Table of change in volume per atom and distance to the site's neighbours for point defects in crystals that contain hafnium

Below are 10 point defects in crystals that contain hafnium. The change in volume per atom and distance to the site's neighbours in the table come from SevenNet-l3i5 calculations run in SevenNet.

```
crystal    crystal structure                      defect  change in volume (%)  mean distance to neighbours (Å)
Li2HfWO6                  R3  Zn-doped, cell of 40 atoms                   1.0                             1.99
ZrHf6N7                 C2/m                    14.3% Cl                   5.1                             2.54
HfGeSn2O8               Imm2                    16.7% Bi                   2.1                             2.23
Cs2BaHfS4              P-3m1  Sc-doped, cell of 32 atoms                  -3.2                             2.68
HfTi2SiO8                 Pm                     6.25% F                   2.0                             2.19
HfTa2C3                 Immm                     6.67% B                   0.7                             2.30
ZrHfAl4C5                R3m                       20% N                  -2.4                             2.10
HfSiC2                  P3m1  Nb-doped, cell of 48 atoms                  -0.5                             2.06
ZrHf3O8                P-4m2  Nb-doped, cell of 24 atoms                  -0.3                             2.06
Hf2VN3                 P-3m1                      25% Zr                   0.9                             2.28
```

The distance to the site's neighbours ranges from 1.99 Å for Zn-doped Li2HfWO6 up to 2.68 Å for Sc-doped Cs2BaHfS4. In this table the change in volume per atom and the distance to the site's neighbours show no clear relation.